Calculated c-axis Drude plasma energy and bulk modulus for crystals of two elements

The table below gives the c-axis Drude plasma energy and bulk modulus of 12 crystals of two elements, calculated with PBEsol in VASP.

<table>
<tr><th>crystal</th><th>structure</th><th>c-axis Drude plasma energy (eV)</th><th>bulk modulus (GPa)</th></tr>
<tr><td>TiAu</td><td>P4/nmm</td><td>3.0</td><td>162.39</td></tr>
<tr><td>Al2Mo</td><td>P4/mmm</td><td>3.6</td><td>118.07</td></tr>
<tr><td>ScTe</td><td>NiAs type</td><td>3.7</td><td>70.20</td></tr>
<tr><td>AgRu3</td><td>I4/mmm</td><td>4.1</td><td>274.70</td></tr>
<tr><td>PdTe2</td><td>CdI2 type</td><td>5.4</td><td>69.44</td></tr>
<tr><td>CoCu</td><td>P4/nmm</td><td>5.7</td><td>190.45</td></tr>
<tr><td>FeNi</td><td>P4/mmm</td><td>6.2</td><td>204.36</td></tr>
<tr><td>NbV</td><td>P4/nmm</td><td>7.1</td><td>185.90</td></tr>
<tr><td>TaMo</td><td>P4/nmm</td><td>7.3</td><td>246.29</td></tr>
<tr><td>WMo</td><td>P4/nmm</td><td>7.5</td><td>303.76</td></tr>
<tr><td>PdRh</td><td>P4/mmm</td><td>7.8</td><td>248.16</td></tr>
<tr><td>IrRu</td><td>P4/mmm</td><td>9.9</td><td>372.19</td></tr>
</table>

Crystals with a higher bulk modulus tend to have a higher c-axis Drude plasma energy as well. Compare AgRu3 with NbV: the bulk modulus is 274.70 GPa for AgRu3 and 185.90 GPa for NbV, so AgRu3 has the higher bulk modulus. Its c-axis Drude plasma energy, however, is lower, 4.1 eV against 7.1 eV. TiAu and PdTe2 likewise depart from the pattern. The bulk modulus is higher for TiAu (162.39 GPa) than for PdTe2 (69.44 GPa), whereas the c-axis Drude plasma energy is lower for TiAu (3.0 eV) than for PdTe2 (5.4 eV).